Bulk modulus and minimum optical phonon frequency across a set of crystals that contain zinc

For 20 crystals that contain zinc, the table gives bulk modulus and minimum optical phonon frequency as calculated with PET-OMAD-S in UPET 0.3.1.

```
crystal       structure  bulk modulus (GPa)  min. optical phonon at Γ (cm⁻¹)
ZnAl4Cu            I422                  90                           113.80
ScZnAlPd          F-43m                 112                           107.54
Zn2GePbO6            R3                 170                           104.30
Hf2Zn3Rh3          P4mm                 147                            89.97
Ti4ZnSnN2         P-6m2                 140                            81.60
Li6ZnCu           P-6m2                  24                            69.38
Zn3Pt4Si3          P2/m                 157                            68.25
ZnCuAgSiS4          I-4                  80                            63.77
Nb3Zn4W3           Amm2                 205                            58.29
Zn2Cd3Pt3          Pmm2                 150                            58.19
ZnInPS              R3m                  66                            57.31
ZnHgS2              R3m                  65                            39.56
Zn4SiPb3As8          C2                  55                            30.54
Mg2Zn3Te3Se2        R3m                  46                            29.00
Zn3HgSe2S2         P3m1                  63                            27.75
Zn3CdHgS5           R3m                  67                            27.19
Zn7HgTe2Se6        Amm2                  57                            25.40
ZrZnSb2             R3m                  45                            21.28
Zn2Hg2Te3Se         R3m                  46                            18.36
ZnSn2Pb3Te6        C2/m                  43                           -33.33
```

A tendency is clear: where the bulk modulus is higher, the minimum optical phonon frequency is mostly higher too. Against the trend, the minimum optical phonon frequency of Zn3CdHgS5 (27.19 cm⁻¹) is lower than that of Li6ZnCu (69.38 cm⁻¹), even though the bulk modulus of Zn3CdHgS5 is higher, 67 GPa against 24 GPa. On average, the minimum optical phonon frequency is 9.86 cm⁻¹ for the 4 crystals that contain tellurium and 63.67 cm⁻¹ for the others. Where the table gives a phonon frequency below zero, that frequency is in fact imaginary, so the structure cannot be stable in this form.